Table of volume per atom, density and minimum direct gap for crystals that contain lithium

The following volume per atom, density and minimum direct gap of 7 crystals that contain lithium were calculated with VASP at the mBEEF level. The mean atomic mass is not a calculated result but follows from the formula.

| crystal | volume per atom (Å³) | density (g/cm³) | mean atomic mass (u) | minimum direct gap (eV) |
|---|---|---|---|---|
| LiN3 (C2/m) | 11.0 | 1.9 | 12 | 4.67 |
| NaLi2P (Heusler) | 14.6 | 1.9 | 17 | 3.71 |
| LiAlS2 (P6_3/mmc) | 19.2 | 2.1 | 25 | 3.11 |
| Li3PO4 (Pmn2_1) | 9.5 | 2.5 | 14 | 7.40 |
| NaLi2As (Heusler) | 15.9 | 2.9 | 28 | 2.71 |
| LiGaSnS4 (I-4) | 24.0 | 3.2 | 46 | 2.82 |
| NaLi2Sb (Heusler) | 18.8 | 3.5 | 40 | 2.68 |

The volume per atom ranges from 9.5 Å³ for Li3PO4 to 24.0 Å³ for LiGaSnS4. In general, the mean atomic mass is higher where the volume per atom is larger. Compare LiN3 with Li3PO4: the volume per atom is 11.0 Å³ against 9.5 Å³, while the mean atomic mass is 12 u against 14 u, so the mean atomic mass of LiN3 is lower despite its larger volume per atom.